The table lists formation energy and density of states near the Fermi level for 14 crystals of space group I4/mmm that contain tungsten, calculated with r2SCAN in VASP 6.6.1.

| crystal | formation energy (eV/atom) | DOS within 0.2 eV of the Fermi level (states/eV per atom) |
|---|---|---|
| Sr2WO4 | -2.71 | 0.310 |
| ZrW2N3 | -0.50 | 0.469 |
| TiTa2W2C5 | -0.45 | 0.364 |
| TaW2N3 | -0.35 | 0.512 |
| TiAl2W | -0.27 | 0.486 |
| W2MoN3 | -0.14 | 0.292 |
| V4W3 | -0.06 | 0.990 |
| Nb2W3 | -0.05 | 0.498 |
| NbW8 | -0.03 | 0.380 |
| Nb5W2 | -0.02 | 0.932 |
| Ta8W | -0.02 | 1.135 |
| Ni8W | -0.01 | 1.171 |
| WMo8 | 0.00 | 0.544 |
| W4N3 | 0.04 | 0.690 |

In most cases, the higher the formation energy, the higher the density of states near the Fermi level. The tendency does not hold for W2MoN3 and ZrW2N3. Although the formation energy of W2MoN3 (-0.14 eV/atom) is higher than that of ZrW2N3 (-0.50 eV/atom), its density of states near the Fermi level (0.292 states/eV per atom) is lower than that of ZrW2N3 (0.469 states/eV per atom). Compared with TaW2N3, NbW8 too has the higher formation energy (-0.03 eV/atom against -0.35 eV/atom) but a density of states near the Fermi level that is lower (0.380 states/eV per atom against 0.512 states/eV per atom).